**Calculated band gap, volume per atom, elastic constant C44 and density of crystals of three elements**

I have now computed band gap, volume per atom, elastic constant C44 and density for 11 crystals of three elements with LDA, running ABINIT 10.8.3, and the results are collected in the following table. Band gaps calculated with LDA are usually smaller than measured ones. I expect the volumes to be slightly too small, as is usual for LDA, and the densities correspondingly slightly too high.

```
crystal	structure	band gap (eV)	volume per atom (Å³)	C44 (GPa)	density (g/cm³)
ScAlN2	R-3m	0.6	9.5	154.90	4.382
InAlN2	R-3m	2.0	10.1	128.52	6.957
ZrCoAs	half-Heusler	1.2	15.6	86.12	7.981
ScAl2N3	I-4m2	2.4	11.3	79.65	3.445
LiZnAs	half-Heusler	0.8	16.2	54.41	5.027
Al3SbAs2	I-4m2	1.1	24.2	47.27	4.034
Ta2PbO6	P-31m	2.5	13.8	44.42	8.866
NbFeBi	half-Heusler	0.6	17.7	44.15	11.189
In4SbP3	P-43m	0.0	26.7	38.12	5.234
LiBeSb	P4/nmm	0.7	16.9	25.96	4.514
LiCdBi	half-Heusler	0.0	25.1	23.41	7.227
```

Broadly, a crystal with a higher elastic constant C44 has a smaller volume per atom in these results. I note an exception in LiZnAs compared with Ta2PbO6: its elastic constant C44 is higher (54.41 GPa versus 44.42 GPa), while its volume per atom is larger (16.2 Å³ versus 13.8 Å³). Al3SbAs2 and LiBeSb break the tendency as well. In my results Al3SbAs2 has the higher elastic constant C44, 47.27 GPa against 25.96 GPa for LiBeSb, while its volume per atom of 24.2 Å³ is larger than the 16.9 Å³ I obtained for LiBeSb. ScAlN2 comes out with the highest elastic constant C44 in the table, 154.90 GPa, while the lowest elastic constant C44, 23.41 GPa, belongs to LiCdBi. The 3 crystals that contain nitrogen have a mean elastic constant C44 of 121.02 GPa, while the others average 45.48 GPa.